Here we have calculated the lattice parameter c, lattice parameter b and density for 8 crystals of space group Pm that contain silicon, using LAK as the method and VASP as the program, and collected the results in a table.

```
crystal      c (Å)   b (Å)  density (g/cm³)
Si7Ge       6.7060  3.8712             2.69
Si7Sn       6.8627  3.9459             2.95
CoNi2Si2Ge  9.3379  3.2465             7.01
TiCoPt2Si4  6.2244  3.4876             8.58
ZrCoPt2Si4  6.3967  3.2191             8.91
HfCoPt2Si4  6.2289  3.5436             9.93
NiPt3Si4    5.9725  3.5347            10.75
NiPtIr2Si4  6.0369  3.4710            10.97
```

If we sort the table by density, NiPtIr2Si4 comes out on top with 10.97 g/cm³, and Si7Ge sits at the bottom with 2.69 g/cm³. In most cases, the crystal with the larger lattice parameter c of a pair is also the one whose density is lower, so one property tends to fall as the other rises. We should not expect the rule to hold for every pair. For CoNi2Si2Ge and Si7Ge, the lattice parameter c values are 9.3379 Å and 6.7060 Å, so CoNi2Si2Ge has the larger one, but the density values are 7.01 g/cm³ and 2.69 g/cm³, and the density of CoNi2Si2Ge is higher. If we separate the crystals that contain platinum from the others, we find a mean density of 9.83 g/cm³ for these 5 and 4.22 g/cm³ for the remaining ones. The series TiCoPt2Si4 8.58 g/cm³, ZrCoPt2Si4 8.91 g/cm³, HfCoPt2Si4 9.93 g/cm³, in which a single element moves down its group, shows a density that increases step by step.